**Density, formation energy and volume per atom of crystals of space group P-6m2**

We consider 8 crystals of space group P-6m2. Their density, formation energy and volume per atom were calculated with MACE 0.3.16 at the MACE-MPA-0 level and are listed below. Of the quantities listed, only the mean atomic mass is obtained from the formula rather than from the calculations.

| crystal | mean atomic mass (u) | density (g/cm³) | formation energy (eV/atom) | volume per atom (Å³) |
|---|---|---|---|---|
| TiSiO4 | 23.3 | 1.86 | -3.054 | 20.86 |
| NaMg14V | 25.9 | 1.88 | 0.113 | 22.81 |
| Cr2TeSe | 77.6 | 6.04 | -0.150 | 21.35 |
| Al3Ir | 68.3 | 7.54 | -0.328 | 15.04 |
| Hf4AlCdC2 | 109.7 | 10.62 | -0.677 | 17.14 |
| RhRu3 | 101.5 | 12.12 | 0.011 | 13.91 |
| Co2Pt2GePb | 131.3 | 13.55 | 0.170 | 16.09 |
| PtRu5 | 116.7 | 13.71 | 0.025 | 14.14 |

In general, a higher mean atomic mass goes together with a higher density. Not every pair follows this pattern. For Cr2TeSe the mean atomic mass is 77.6 u and for Al3Ir it is 68.3 u, so Cr2TeSe has the higher mean atomic mass, yet the density of Cr2TeSe, 6.04 g/cm³, is lower than the 7.54 g/cm³ of Al3Ir. Its atoms taking up more room (21.35 Å³ against 15.04 Å³), Cr2TeSe is the less dense of the two, even though its atoms are heavier than those of Al3Ir. PtRu5 shows the highest density in the table (13.71 g/cm³), while the lowest belongs to TiSiO4 (1.86 g/cm³).